# Computed defect formation energy and maximum shift of a host atom for a set of point defects in crystals that contain tellurium

For 17 point defects in crystals that contain tellurium we collect here the defect formation energy and maximum shift of a host atom, obtained from calculations with rev-vdW-DF2 in VASP 6.6.1.

\begin{tabular}{lrrrr}
\hline
crystal & crystal structure & defect & defect formation energy (eV) & max. shift of a host atom (Å) \\
\hline
GeSb2Te4 & R3m & O interstitial, cell of 29 atoms & -1.032 & 0.526 \\
HfTeSe & P3m1 & Se-on-Te antisite, cell of 27 atoms & -0.764 & 0.039 \\
NbWTe2Se2 & P-6m2 & Cu interstitial, cell of 25 atoms & 0.122 & 0.265 \\
FeTe & P4/nmm & Fe vacancy, cell of 31 atoms & 0.533 & 0.109 \\
CrSiTe3 & R-3 & Cr interstitial, cell of 31 atoms & 1.444 & 0.085 \\
HfTe2 & CdI2 type & Te vacancy, cell of 26 atoms & 1.679 & 0.317 \\
Ge4SnTe4Se & R3m & Te vacancy (site 4 of 4), cell of 29 atoms & 2.321 & 0.659 \\
W3MoTe8 & Pmm2 & W vacancy (site 2 of 3), cell of 23 atoms & 2.373 & 0.266 \\
Mo4Te6SeS & Pm & Te vacancy (site 3 of 6), cell of 23 atoms & 2.622 & 0.083 \\
GeBi4Te7 & P-3m1 & Bi vacancy (site 2 of 2), cell of 35 atoms & 2.627 & 0.167 \\
ZrTe5 & Cmcm & Zr interstitial, cell of 37 atoms & 2.816 & 0.427 \\
Mo4Te7Se & Pm & Te vacancy (site 7 of 7), cell of 23 atoms & 2.948 & 0.091 \\
Nb2W2Te3Se5 & P3m1 & Te-on-Nb antisite (next to 3 Se and 3 Te), cell of 36 atoms & 3.416 & 0.364 \\
WMoTe3S & P3m1 & S vacancy, +2.4\% biaxial strain in the (0001) plane, cell of 23 atoms & 3.620 & 0.157 \\
ZrHfTeSe3 & P3m1 & Se vacancy (site 3 of 3), cell of 23 atoms & 3.671 & 0.086 \\
MoTeS & P-3m1 & Mo-on-Te antisite, +3\% biaxial strain in the (0001) plane, cell of 24 atoms & 4.197 & 0.095 \\
WMoTe2S2 & P-6m2 & S-on-W antisite, cell of 24 atoms & 4.392 & 0.099 \\
\hline
\end{tabular}

The maximum shift of a host atom is largest for the Te vacancy in Ge4SnTe4Se (0.659 Å) and smallest for the Se-on-Te antisite in HfTeSe (0.039 Å). No clear connection between the maximum shift of a host atom and the defect formation energy emerges from these data. A useful split is between the 3 crystals that contain germanium and the others. The mean maximum shift of a host atom is 0.451 Å for the former and 0.177 Å for the latter. Here the defects carry no charge, and their energies assume that atoms are exchanged with the pure elements.